### Calculated mean nearest-neighbour distance, density and minimum direct gap for crystals that contain indium

For 9 crystals that contain indium, the mean nearest-neighbour distance, density and minimum direct gap given here were computed with r2SCAN+rVV10, using the unnamed code.

```
crystal    structure  mean nearest-neighbour distance (Å)  density (g/cm³)  minimum direct gap (eV)
Al11InO17   P6_3/mmc                                 1.83            3.682                    4.009
GaIn3O6           R3                                 2.04            7.186                    2.164
In2O3           R-3c                                 2.12            7.294                    1.847
ScIn3N4         P3m1                                 2.13            6.103                    0.870
Sc3GaInN5        R3m                                 2.22            5.800                    2.109
Al3GaInP5        R3m                                 2.38            3.272                    1.743
AlGaIn3P5         Cm                                 2.42            4.259                    1.627
GaInAs2        P-4m2                                 2.51            5.504                    0.351
In2Se3          Pnma                                 2.59            5.163                    1.241
```

Of the crystals in the table, In2Se3 has the largest mean nearest-neighbour distance, at 2.59 Å, and Al11InO17 has the smallest, at 1.83 Å. As a rule, though with exceptions, a crystal whose mean nearest-neighbour distance is larger has a smaller minimum direct gap. Compare Al3GaInP5 with ScIn3N4. The former has the larger mean nearest-neighbour distance, 2.38 Å against 2.13 Å, but its minimum direct gap is larger, 1.743 eV against 0.870 eV.